UPET calculations with PET-OMat-S give the volume per atom and density of the 12 crystals of space group Pmm2 listed here. Mean atomic masses derive from the chemical formulas, not from the calculations.

| crystal | mean atomic mass (u) | volume per atom (Å³) | density (g/cm³) |
|---|---|---|---|
| Fe3Co5 | 58 | 10.017 | 9.58 |
| MnFe2Ni6Pd3 | 70 | 12.394 | 9.36 |
| MnCoNi4Pt2 | 92 | 12.442 | 12.33 |
| Fe3NiPdPt | 88 | 13.041 | 11.20 |
| Sr2TiSnO6 | 44 | 13.193 | 5.51 |
| Al5Cu3 | 41 | 14.295 | 4.73 |
| NiPdGe2 | 78 | 14.728 | 8.75 |
| Ni4SbAs2P | 67 | 14.790 | 7.54 |
| ScGa2Mo | 70 | 17.406 | 6.69 |
| Sc2ZrNbAg4 | 88 | 19.451 | 7.53 |
| Ga6Sb5P | 88 | 28.320 | 5.17 |
| BaCrTeS | 87 | 29.469 | 4.92 |

Where the density is higher, the volume per atom is usually smaller. The trend does not hold for Sc2ZrNbAg4 and Al5Cu3: with a higher density (7.53 g/cm³ against 4.73 g/cm³), Sc2ZrNbAg4 has a larger volume per atom (19.451 Å³ against 14.295 Å³).

Sc2ZrNbAg4 has more volume per atom than Al5Cu3, yet a higher density. The reason is its mean atomic mass of 88 u, compared with 41 u. The volume per atom ranges from 10.017 Å³ for Fe3Co5 to 29.469 Å³ for BaCrTeS.